Worked example: gap between filled and empty levels and distance to the site's neighbours of point defects in crystals that contain oxygen

In the table that follows, each of 8 point defects in crystals that contain oxygen is listed with its gap between filled and empty levels and distance to the site's neighbours, as calculated in VASP with PBEsol.

<table>
<tr><th>crystal</th><th>crystal structure</th><th>defect</th><th>gap between filled and empty levels (eV)</th><th>mean distance to neighbours (Å)</th></tr>
<tr><td>YScSi2O7</td><td>C2</td><td>7.14% N</td><td>0.990</td><td>1.7060</td></tr>
<tr><td>SiGeO4</td><td>C222_1</td><td>V-doped, cell of 24 atoms</td><td>0.161</td><td>1.7777</td></tr>
<tr><td>ZnSiO3</td><td>R32</td><td>Al-doped, cell of 40 atoms</td><td>0.000</td><td>1.9194</td></tr>
<tr><td>ScAlGa2O6</td><td>R3</td><td>16.7% N</td><td>0.257</td><td>2.0387</td></tr>
<tr><td>SnSiO4</td><td>P-42_1m</td><td>12.5% N</td><td>0.057</td><td>2.0690</td></tr>
<tr><td>AlInCdO4</td><td>R3m</td><td>Sn-doped, +1.5% biaxial strain in the (0001) plane, cell of 28 atoms</td><td>0.000</td><td>2.1282</td></tr>
<tr><td>BaSrZrTiO6</td><td>F-43m</td><td>Bi-doped, cell of 40 atoms</td><td>0.000</td><td>2.1709</td></tr>
<tr><td>MgZn3O4</td><td>P3m1</td><td>16.7% In</td><td>0.000</td><td>2.1913</td></tr>
</table>

Broadly speaking, the crystals with a larger distance to the site's neighbours are those with a smaller gap between filled and empty levels, though the link is a tendency rather than a rule. A case that runs against it is SnSiO4 with 12.5% N, whose distance to the site's neighbours of 2.0690 Å exceeds the 1.9194 Å of Al-doped ZnSiO3, while its gap between filled and empty levels of 0.057 eV is larger than the value for Al-doped ZnSiO3, 0.000 eV.